On the elastic constant C12 and Young's modulus of crystals with the antifluorite structure

For 15 crystals with the antifluorite structure, the elastic constant C12 and Young's modulus were calculated with PBE, using SIESTA. The results are collected in the following table. The mean atomic mass was not a result of the calculations. It followed directly from the formula.

| crystal | C12 (GPa) | mean atomic mass (u) | Young's modulus (GPa) |
|---|---|---|---|
| Ir2Sb | 160 | 168.73 | 155.83 |
| In2Au | 46 | 142.20 | 45.52 |
| In2Pt | 70 | 141.57 | 67.44 |
| Ir2P | 131 | 138.47 | 233.49 |
| In2Cd | 31 | 114.02 | 15.90 |
| Zn2Pt | 109 | 108.61 | 50.02 |
| Al2Au | 83 | 83.64 | 101.55 |
| Mg2Sn | 26 | 55.77 | 68.97 |
| Co2P | 131 | 49.61 | 273.18 |
| Mg2Ge | 21 | 40.41 | 98.21 |
| Al2Cu | 67 | 39.17 | 140.44 |
| K2O | 14 | 31.40 | 39.94 |
| Mg2Si | 26 | 25.56 | 109.67 |
| Na2O | 16 | 20.66 | 72.91 |
| Li2O | 15 | 9.96 | 150.29 |

The elastic constant C12 and the mean atomic mass went largely together: a higher elastic constant C12 usually came with a higher mean atomic mass. This did not hold for Co2P and In2Au. The elastic constant C12 of Co2P was higher (131 GPa against 46 GPa), while its mean atomic mass was lower (49.61 u against 142.20 u).